All values in this table were calculated with MACE-MPA-0, using MACE 0.3.16. It covers the volume per atom, elastic constant C44 and elastic constant C33 of 9 crystals of space group P4/mmm that contain tungsten.

| crystal | volume per atom (Å³) | C44 (GPa) | C33 (GPa) |
|---|---|---|---|
| Nb3W | 17.71 | 7.31 | 317 |
| CoRu2W | 13.51 | 190.54 | 399 |
| Al5RuW2 | 14.79 | 79.18 | 274 |
| Ta2CuW | 16.19 | 78.33 | 288 |
| NiW | 13.41 | 145.43 | 409 |
| AlCo2W | 12.29 | 149.35 | 396 |
| WMoO6 | 14.34 | 63.18 | 519 |
| TaWSi2 | 15.71 | 15.27 | 324 |
| K2WCl2F4 | 21.76 | 3.27 | 59 |

The upper end of the volume per atom range was 21.76 Å³, for K2WCl2F4. The lower end was 12.29 Å³, for AlCo2W. In most cases, the crystals with the larger volume per atom showed the lower elastic constant C44. The trend did not hold for CoRu2W compared with NiW. Although CoRu2W had the larger volume per atom (13.51 Å³ versus 13.41 Å³), its elastic constant C44 (190.54 GPa) was higher than that of NiW (145.43 GPa).